## Calculated maximum gap near the Fermi level and maximum atomic spin moment for point defects in crystals that contain gallium

The table lists 16 point defects in crystals that contain gallium with their maximum gap near the Fermi level and maximum atomic spin moment, calculated with PBE in CP2K.

| crystal | crystal structure | defect | max. gap near the Fermi level (eV) | max. spin moment of an atom (μB) |
|---|---|---|---|---|
| GaP | R-3m | Ga-on-P antisite, +0.75% biaxial strain in the (0001) plane, cell of 28 atoms | 0.4 | 0.000 |
| Al2GaInO6 | R3 | Zn-doped, cell of 40 atoms | 2.7 | 0.111 |
| ScAlGa2O6 | R3 | Hg-doped, cell of 40 atoms | 2.5 | 0.117 |
| ScAlGa2N4 | P-42m | Pb-doped, cell of 32 atoms | 1.3 | 0.185 |
| GaBO3 | R-3c | Cd-doped, cell of 40 atoms | 2.4 | 0.234 |
| K2NaGaP2 | Ibam | Na vacancy, cell of 23 atoms | 1.1 | 0.246 |
| Al4Ga2Te3Se3 | – | 25% Pb, sheet | 0.6 | 0.254 |
| GaS | – | Ga vacancy, sheet, cell of 35 atoms | 1.6 | 0.277 |
| ScGaN2 | R-3m | Pb-doped, cell of 28 atoms | 1.2 | 0.380 |
| GaSe | – | As-doped, sheet, cell of 36 atoms | 1.2 | 0.401 |
| AlGaIn2O6 | R3 | In vacancy (site 2 of 2), cell of 39 atoms | 1.8 | 0.512 |
| Al5GaN6 | Cm | C-doped, cell of 36 atoms | 2.8 | 0.538 |
| GaInO3 | Cm | 8.33% N | 0.7 | 0.566 |
| GaAlN2 | Pmc2_1 | Ga vacancy, cell of 31 atoms | 2.1 | 0.733 |
| AlGaInN3 | Cm | In vacancy (site 1 of 2), cell of 23 atoms | 0.2 | 0.796 |
| Ga2HgSe4 | I-4 | 25% Ti | 1.0 | 0.929 |

The maximum gap near the Fermi level and the maximum atomic spin moment vary here without a clear connection.